Listed: 14 films with (110) faces that contain iridium, with their density of states near the Fermi level and work function from PBE calculations in CP2K. Structural relaxation was done separately, with PBEsol.

```
crystal         crystal structure                     film  DOS within 0.2 eV of the Fermi level (states/eV per atom)  work function (eV)
LaIrP(110)                 I4_1md                    5.8 Å                                                      0.491                 3.3
Li2GaIr(110)                F-43m                    6.3 Å                                                      0.233                 3.8
TiAlCuIr(110)                   –   8 Å, Ti at the surface                                                      0.609                 4.2
TaAlCuIr(110)                   –   8 Å, Ta at the surface                                                      0.617                 4.4
Mg5Rh3Ir2(110)                  –  11 Å, Ir at the surface                                                      0.952                 4.4
TiAlCoIr(110)                   –   8 Å, Ti at the surface                                                      0.783                 4.7
AlGaCuIr(110)                   –   8 Å, Ga at the surface                                                      0.449                 4.7
Al2CuIr(110)                    –   8 Å, Al at the surface                                                      0.419                 4.9
ZnAlIr4B4(110)               C2/m                   11.3 Å                                                      0.478                 4.9
Al3CoPtIr(110)               P4mm                    4.1 Å                                                      1.050                 4.9
Al2CoIr(110)                    –   8 Å, Al at the surface                                                      0.605                 5.0
AlIr(110)               CsCl type                   10.6 Å                                                      0.354                 5.2
CuIr(110)                  P4/mmm                    3.8 Å                                                      2.599                 5.3
IrSnO4(110)                I4_1md                    6.9 Å                                                      0.388                 6.3
```

The density of states near the Fermi level does not follow the work function in any clear way.